Below are 6 films that contain nickel with their surface energy and mean nearest-neighbour distance. All values come from MEAM calculations run in LAMMPS.

| crystal | crystal structure | film | surface energy (J/m²) | mean nearest-neighbour distance (Å) |
|---|---|---|---|---|
| NiPt(11-20) | R-3m | 4.0 Å | 1.983 | 2.49 |
| AlNi(110) | CsCl type | 8.2 Å | 1.650 | 2.49 |
| Al4Ni3(001) | C2/m | 18.6 Å | 1.858 | 2.50 |
| Ni3Pd2(001) | C2/m | 16.4 Å | 1.713 | 2.53 |
| Al3CoNi2(010) | P2_1/m | 6.0 Å | 1.490 | 2.44 |
| Ni3Pt2(100) | C2/m | 11.2 Å | 2.018 | 2.55 |

The mean nearest-neighbour distance and the surface energy tend to rise together: where the mean nearest-neighbour distance is larger, the surface energy is usually higher. Compare Ni3Pd2(001) and NiPt(11-20): the mean nearest-neighbour distance of Ni3Pd2(001) is larger (2.53 Å against 2.49 Å), while its surface energy of 1.713 J/m² is lower than the 1.983 J/m² of NiPt(11-20).